We calculated the minimum direct gap and mean nearest-neighbour distance of 20 crystals of space group Cm with r2SCAN, using the unnamed code, and collected the results in this table.

\begin{tabular}{lrr}
\hline
crystal & minimum direct gap (eV) & mean nearest-neighbour distance (Å) \\
\hline
Tl3AsSe2S & 1.0 & 2.6454 \\
Ga2In2Te5S & 0.3 & 2.6020 \\
Cd3HgTeS3 & 0.5 & 2.5847 \\
In2AsP & 0.5 & 2.5801 \\
AlIn5As6 & 0.4 & 2.5781 \\
Zn2CdTe2Se & 1.2 & 2.5629 \\
AlGa3Sb2As2 & 0.6 & 2.5105 \\
AlGa3In2As6 & 0.6 & 2.4837 \\
SiGeSn & 0.5 & 2.4706 \\
ZnCd3HgS5 & 1.2 & 2.4623 \\
Ga5As4P & 1.2 & 2.4175 \\
AlGa3As2P2 & 1.7 & 2.3889 \\
TaNb2N3 & 0.8 & 2.2149 \\
Ga5BP6 & 1.9 & 2.1977 \\
MgCd4O5 & 0.5 & 2.1031 \\
Sc2AlGaO6 & 3.4 & 1.9199 \\
Mg3Al2SnO8 & 3.7 & 1.9191 \\
ZrHfTi2O8 & 3.9 & 1.9082 \\
Ga2SiGeO7 & 3.6 & 1.7099 \\
SiC11 & 2.8 & 1.5627 \\
\hline
\end{tabular}

In most cases, the crystals with a larger mean nearest-neighbour distance show a smaller minimum direct gap. Not every pair fits. The mean nearest-neighbour distance of Zn2CdTe2Se is larger than that of MgCd4O5 (2.5629 Å against 2.1031 Å), and still the minimum direct gap of Zn2CdTe2Se is larger (1.2 eV against 0.5 eV). At 3.9 eV, the minimum direct gap of ZrHfTi2O8 is the largest minimum direct gap here. The smallest minimum direct gap is that of Ga2In2Te5S, at 0.3 eV. On average, the minimum direct gap is 3.0 eV for the 5 crystals that contain oxygen and 1.0 eV for the rest.